The electronic permittivity and effective electron mass of crystals that contain oxygen

Calculations with HLE16 in VASP provided the electronic permittivity and effective electron mass of 9 crystals that contain oxygen, which are listed in the table below. Before these calculations, all structures were relaxed with HSE06.

| crystal | structure | electronic relative permittivity | electron mass (mₑ) |
|---|---|---|---|
| Zn2GeSnO6 | R3 | 3.633 | 0.296 |
| BaCa3Sb2O | I4mm | 7.490 | 0.331 |
| Zn2SiSnO6 | R3 | 3.467 | 0.341 |
| BaSr3Sb2O | I4mm | 6.925 | 0.342 |
| BaSr2CaSb2O | I4mm | 7.189 | 0.365 |
| Li6PIO5 | F-43m | 2.601 | 0.619 |
| Ca2ScTaO6 | Fm-3m | 4.420 | 0.692 |
| BaCaScTaO6 | F-43m | 4.538 | 0.727 |
| BaPb3O4 | I4mm | 4.049 | 2.003 |

- Here the electronic permittivity varies without clear regard to the effective electron mass.
- With an effective electron mass of 0.341 mₑ for Zn2SiSnO6 and 0.342 mₑ for BaSr3Sb2O, the two crystals are almost equal in this respect. Their electronic permittivity, however, is 3.467 and 6.925.
- The effective electron mass ranges from 0.296 mₑ for Zn2GeSnO6 to 2.003 mₑ for BaPb3O4.